The following table holds calculated band gap and effective electron mass for 10 crystals that contain tellurium. The calculations used PBEsol+D3(BJ) and were run in GPAW 26.7.0. The crystal structures had been relaxed beforehand with r2SCAN+D3(BJ). The mean atomic mass is not a result of the calculations but follows directly from the formula.

| crystal | structure | band gap (eV) | mean atomic mass (u) | electron mass (mₑ) |
|---|---|---|---|---|
| Bi3SbTe4S2 | Cm | 0.35 | 132.32 | 0.125 |
| Ga8Te2Se3S3 | Cm | 0.86 | 71.63 | 0.162 |
| Ga4TeSeS2 | Cm | 0.93 | 68.70 | 0.172 |
| GaSb3Te2SeS3 | Cm | 0.36 | 86.54 | 0.258 |
| TeBr2 | rutile | 0.67 | 95.80 | 0.398 |
| Al8Te2Se3S3 | Cm | 1.03 | 50.26 | 0.447 |
| Al2TeSe | P-6m2 | 0.87 | 65.13 | 0.517 |
| TeI4 | I4_1/amd | 1.37 | 127.04 | 1.170 |
| TeBr4 | I4_1/amd | 2.29 | 89.44 | 1.205 |
| TeCl4 | I4_1/amd | 2.89 | 53.88 | 1.580 |

On the whole, a larger band gap goes with a larger effective electron mass. Ga8Te2Se3S3 and GaSb3Te2SeS3 go against this tendency: Ga8Te2Se3S3 has the larger band gap of the two (0.86 eV against 0.36 eV), yet its effective electron mass, 0.162 mₑ, is smaller than that of GaSb3Te2SeS3, 0.258 mₑ. The comparison of Ga4TeSeS2 with TeBr2 gives one more exception. The band gap is larger for Ga4TeSeS2 (0.93 eV) than for TeBr2 (0.67 eV), whereas Ga4TeSeS2's effective electron mass of 0.172 mₑ is smaller than the 0.398 mₑ found for TeBr2. The largest effective electron mass in the table belongs to TeCl4, the smallest effective electron mass to Bi3SbTe4S2. The band gaps obtained with PBEsol+D3(BJ) are typically smaller than those found by measurement. Calculations of this kind do not show whether all of these crystals can be made, and some of them exist only on paper.